# Notes on distance to the site's neighbours, density of states near the Fermi level and change in volume per atom of point defects in crystals that contain tantalum

This table holds the distance to the site's neighbours, density of states near the Fermi level and change in volume per atom of 17 point defects in crystals that contain tantalum, calculated with PBE in VASP.

\begin{tabular}{lrrrrr}
\hline
crystal & crystal structure & defect & mean distance to neighbours (Å) & DOS within 0.4 eV of the Fermi level (states/eV per atom) & change in volume (\%) \\
\hline
TaNb3N4 & P-6m2 & V-doped, cell of 32 atoms & 2.193 & 0.12 & -1.2 \\
TaMoN & P4/nmm & C-doped, cell of 24 atoms & 2.196 & 0.29 & 0.4 \\
ZrTa4C5 & R-3m & 8.33\% W & 2.238 & 0.31 & -0.4 \\
Ta3Nb2C5 & I4/mmm & 20\% B & 2.263 & 0.34 & 1.6 \\
Ta4CN2 & I4/mmm & 10\% O & 2.279 & 0.42 & 0.2 \\
TaNbCN & P3m1 & 11.1\% O, −0.5\% biaxial strain in the (0001) plane & 2.289 & 0.38 & 0.4 \\
TaNbC2 & P-3m1 & 16.7\% Zr & 2.317 & 0.34 & 1.2 \\
Ta2WMoN4 & P-6m2 & Pb-doped, cell of 32 atoms & 2.392 & 0.40 & 3.2 \\
TiTaNbN3 & P-6m2 & 16.7\% Bi & 2.403 & 0.35 & 3.5 \\
TaAs & WC type & 25\% C, +1.5\% biaxial strain in the (0001) plane & 2.479 & 0.45 & -4.7 \\
TaP & WC type & 25\% Te, −1.2\% biaxial strain in the (0001) plane & 2.671 & 0.34 & 5.1 \\
Ta2Nb4C3N3 & P3m1 & 16.7\% Si & 2.786 & 0.43 & 4.2 \\
TaNb3Al12 & Pmmm & V-doped, cell of 32 atoms & 2.797 & 0.19 & -0.9 \\
Ti3TaSi4 & Pmmm & 6.25\% As & 2.867 & 0.60 & 1.3 \\
TiTaAl4 & Amm2 & 25\% Zr & 2.890 & 0.43 & 1.8 \\
Ta3Al5 & Pmmm & 10\% Sn & 2.929 & 0.53 & 2.5 \\
Ta3Sb & Pm-3n & Sn-doped, cell of 32 atoms & 2.969 & 0.51 & 0.1 \\
\hline
\end{tabular}

The density of states near the Fermi level ranges from 0.12 states/eV per atom for V-doped TaNb3N4 to 0.60 states/eV per atom for Ti3TaSi4 with 6.25% As. Sorting by distance to the site's neighbours roughly sorts by density of states near the Fermi level too, since larger distances to the site's neighbours tend to come with higher densities of states near the Fermi level.

V-doped TaNb3Al12 and Ta4CN2 with 10% O go against this. V-doped TaNb3Al12 has the larger distance to the site's neighbours of the two, 2.797 Å compared with 2.279 Å, but its density of states near the Fermi level, 0.19 states/eV per atom, is lower than the 0.42 states/eV per atom of Ta4CN2 with 10% O. For Ta2Nb4C3N3 with 16.7% Si I get a distance to the site's neighbours of 2.786 Å and for V-doped TaNb3Al12 one of 2.797 Å, so nearly the same. Their densities of states near the Fermi level, 0.43 states/eV per atom and 0.19 states/eV per atom, are clearly apart.